Calculated electron affinity, ionisation energy and band gap of sheets that contain tellurium

We calculated the electron affinity, ionisation energy and band gap of 7 sheets that contain tellurium with rSCAN in VASP. The table collects the results. The structures had been relaxed with PBE+D3(BJ) before these calculations.

```
crystal             form  electron affinity (eV)  ionisation energy (eV)  band gap (eV)
BiSbTe2Se   single layer                    4.32                     5.3          0.999
Bi2Te3      single layer                    4.27                     5.6          1.351
MnBi2Te4        2 layers                    3.99                     4.8          0.766
Bi4Te2Se3S      2 layers                    4.86                     5.5          0.616
Sb2Te3          2 layers                    4.22                     4.7          0.506
CuTeBr          2 layers                    4.29                     5.4          1.065
Bi2Te2Se    single layer                    4.44                     5.6          1.177
```

Among these crystals, Bi2Te3 has the largest band gap, at 1.351 eV, and Sb2Te3 the smallest band gap, at 0.506 eV. Where the band gap is larger, the ionisation energy is mostly higher as well. BiSbTe2Se runs against this tendency: its band gap is larger than that of Bi4Te2Se3S (0.999 eV vs. 0.616 eV), but its ionisation energy is lower (5.3 eV vs. 5.5 eV).